The table below lists the elastic constant C33 and effective electron mass of 17 crystals that contain oxygen, all calculated with PBEsol in VASP 6.6.1.

\begin{tabular}{lrrr}
\hline
crystal & structure & C33 (GPa) & electron mass (mₑ) \\
\hline
AlCuO2 & R-3m & 581 & 0.7 \\
GaCuO2 & R-3m & 497 & 0.5 \\
LaYAl2O6 & P4/mmm & 380 & 0.5 \\
LuAsO4 & I4\_1/amd & 340 & 0.4 \\
RbLaSn2O6 & P4/mmm & 302 & 0.2 \\
Ba3HfSn2O9 & P-3m1 & 284 & 0.3 \\
Ba3ZrSn2O9 & P-3m1 & 276 & 0.3 \\
BiVO4 & P4/nbm & 227 & 0.9 \\
Na2SnTeO6 & R-3 & 225 & 0.5 \\
Li8GeO6 & R-3 & 191 & 0.7 \\
LiScO2 & P4\_12\_12 & 124 & 0.6 \\
SrMnTeO6 & P312 & 122 & 0.9 \\
KLaO2 & R-3m & 95 & 0.8 \\
BaCdC2O6 & R-3m & 87 & 0.6 \\
KCuO & I4/mmm & 64 & 0.5 \\
BaSr3Sb2O & I4mm & 60 & 0.2 \\
RbNaI2O8 & R-3m & 39 & 0.6 \\
\hline
\end{tabular}

The elastic constant C33 ranges from 39 GPa for RbNaI2O8 up to 581 GPa for AlCuO2. Do not look for a trend between the elastic constant C33 and the effective electron mass here, because the table does not show one.